### Exercise on crystals of two elements: Young's modulus, mean nearest-neighbour distance and formation energy

For this exercise we calculated the Young's modulus, mean nearest-neighbour distance and formation energy of 8 crystals of two elements with HSE06, using the unnamed code, and collected the results in the table.

```
crystal  structure  Young's modulus (GPa)  mean nearest-neighbour distance (Å)  formation energy (eV/atom)
CuAg          Pmmn                  75.13                                 2.70                       0.095
InNi3       I4/mmm                 144.22                                 2.57                      -0.015
VMo7        P4/mmm                 341.52                                 2.69                      -0.064
Pt4Mo         I4/m                 309.06                                 2.73                      -0.310
NbGe2       P6_222                 296.95                                 2.66                      -0.412
Al2Ru         Fddd                 299.15                                 2.56                      -0.882
TaN        WC type                 665.25                                 2.22                      -1.290
Ti3N2         R-3m                 389.74                                 2.08                      -1.616
```

Compare the Young's modulus with the formation energy: where the first is higher, the second is usually lower. VMo7 and NbGe2 go against this. The Young's modulus is higher for VMo7 (341.52 GPa) than for NbGe2 (296.95 GPa), whereas the formation energy of VMo7, -0.064 eV/atom, is higher than that of NbGe2, -0.412 eV/atom.